Maximum zone-centre phonon frequency without LO shift and net spin moment per atom for a set of crystals of space group I4/mmm

For 12 crystals of space group I4/mmm, maximum zone-centre phonon frequency without LO shift and net spin moment per atom were calculated with PBEsol using the unnamed plane-wave code. The results are given below.

```
crystal        max. phonon at Γ, no LO shift (cm⁻¹)  net moment per atom (μB)
Eu2HgTe2Se                                   169.85                     2.230
AlFe7                                        374.38                     1.726
FeCo8                                        274.41                     1.717
Ni2Pt                                        263.99                     0.531
NiCu2Ru                                      272.58                     0.449
NiAgRh2                                      249.83                     0.337
Al2CoNi5                                     365.42                     0.318
Sc2Zn4FeGe2                                  275.00                     0.200
Zr2VN3                                       661.11                     0.187
Hf2TiVN4                                     641.94                     0.148
Ba2NiCu2Se2O2                                433.52                     0.060
Al3Fe2                                       402.20                     0.045
```

Maximum zone-centre phonon frequency without LO shift and net spin moment per atom tend to move in opposite directions here. Crystals with a higher maximum zone-centre phonon frequency without LO shift mostly show a smaller net spin moment per atom. Compared with NiAgRh2, AlFe7 has a higher maximum zone-centre phonon frequency without LO shift (374.38 cm⁻¹ against 249.83 cm⁻¹) but a larger net spin moment per atom (1.726 μB against 0.337 μB), contrary to the tendency.